This table covers 6 crystals of the Cu3Au type that contain lithium. Their product of resistivity and mean free path, mean nearest-neighbour distance and Drude plasma energy were calculated in Quantum ESPRESSO at the PBEsol level.

| crystal | resistivity × mean free path (×10⁻¹⁶ Ω m²) | mean nearest-neighbour distance (Å) | Drude plasma energy (eV) |
|---|---|---|---|
| LiPd3 | 7.4 | 2.7012 | 5.55 |
| LiAl3 | 8.1 | 2.8270 | 8.69 |
| Li3Si | 8.1 | 2.7670 | 6.91 |
| CaLi3 | 10.3 | 3.3511 | 5.57 |
| LiAu3 | 13.2 | 2.8163 | 6.13 |
| Ca3Li | 16.6 | 3.7103 | 3.45 |

Of all entries, Ca3Li has the largest mean nearest-neighbour distance, at 3.7103 Å, and LiPd3 the smallest, at 2.7012 Å. Looking across the table, product of resistivity and mean free path and mean nearest-neighbour distance mostly move together, a larger product of resistivity and mean free path usually meaning a larger mean nearest-neighbour distance. Compare LiAu3 and LiAl3: LiAu3 has the larger product of resistivity and mean free path, 13.2 ×10⁻¹⁶ Ω m² against 8.1 ×10⁻¹⁶ Ω m², yet its mean nearest-neighbour distance of 2.8163 Å is smaller than the 2.8270 Å found for LiAl3.